**Net spin moment per atom and formation energy of crystals of space group Pm**

This memo covers 7 crystals of space group Pm. For each one the table gives the net spin moment per atom and formation energy, calculated with PBEsol in VASP. Some of these crystals exist only on paper, and calculations like these do not show which of them can be made.

| crystal | net moment per atom (μB) | formation energy (eV/atom) |
|---|---|---|
| BaCaRu2O6 | 0.31 | −1.825 |
| ZnCd2CuGe2O8 | 0.07 | −1.325 |
| MnAl5Co2PtIr | 0.06 | −0.679 |
| CoPd4PtSiGe2 | 0.09 | −0.458 |
| MnFe3NiPt | 1.50 | 0.033 |
| Co3Ni3Pt2 | 0.95 | 0.037 |
| MnFe4Co3 | 2.16 | 0.040 |

MnFe4Co3 has the highest formation energy in the table, at 0.040 eV/atom, and BaCaRu2O6 the lowest formation energy, at −1.825 eV/atom. Crystals with a larger net spin moment per atom tend to have a higher formation energy as well, though not in every case. Not every crystal fits. Compared with MnAl5Co2PtIr, BaCaRu2O6 has a larger net spin moment per atom (0.31 μB versus 0.06 μB) but a lower formation energy (−1.825 eV/atom versus −0.679 eV/atom). Crystals that contain cobalt (4 of them) average −0.265 eV/atom in formation energy, while the remaining ones average −1.039 eV/atom.